Using Quantum ESPRESSO with vdW-DF-cx, the band gaps were calculated for 15 crystals that contain molybdenum, and the results are collected in the table below. The crystal structures used here had been relaxed beforehand with a different method, rev-vdW-DF2. The mean atomic mass in the table is not a result of the calculations. It follows directly from the formula of each crystal.

| crystal | mean atomic mass (u) | band gap (eV) |
|---|---|---|
| MoO3 (Pnma) | 36.0 | 1.757 |
| W3MoSe3S5 (Pm) | 87.1 | 0.917 |
| W3MoSe8 (Pmm2) | 106.6 | 0.901 |
| W3MoTeSe2S5 (Pm) | 91.1 | 0.821 |
| WMo3Te8 (P-6m2) | 124.4 | 0.717 |
| W3MoTe8 (P-6m2) | 139.0 | 0.707 |
| MoTe2 (P6_3/mmc) | 117.0 | 0.703 |
| Mo4Te7Se (P3m1) | 113.0 | 0.430 |
| NbMo3Te8 (P-6m2) | 116.8 | 0.000 |
| TaMoSe4 (P2/m) | 98.8 | 0.000 |
| ReMoTe4 (P-6m2) | 132.1 | 0.000 |
| TaMo3Te8 (P-6m2) | 124.1 | 0.000 |
| TiMo3Te8 (P-6m2) | 113.0 | 0.000 |
| MoGeSnC (R3m) | 74.8 | 0.000 |
| MoSn3Se8 (Pmm2) | 90.3 | 0.000 |

With 117.0 u and 116.8 u, MoTe2 and NbMo3Te8 are very close in mean atomic mass. Their band gap, however, is 0.703 eV for MoTe2 and 0.000 eV for NbMo3Te8. No clear tendency links the mean atomic mass to the band gap in these results. A mean band gap of 0.813 eV is found for the 5 crystals that contain tungsten, while the other crystals have a mean of 0.289 eV.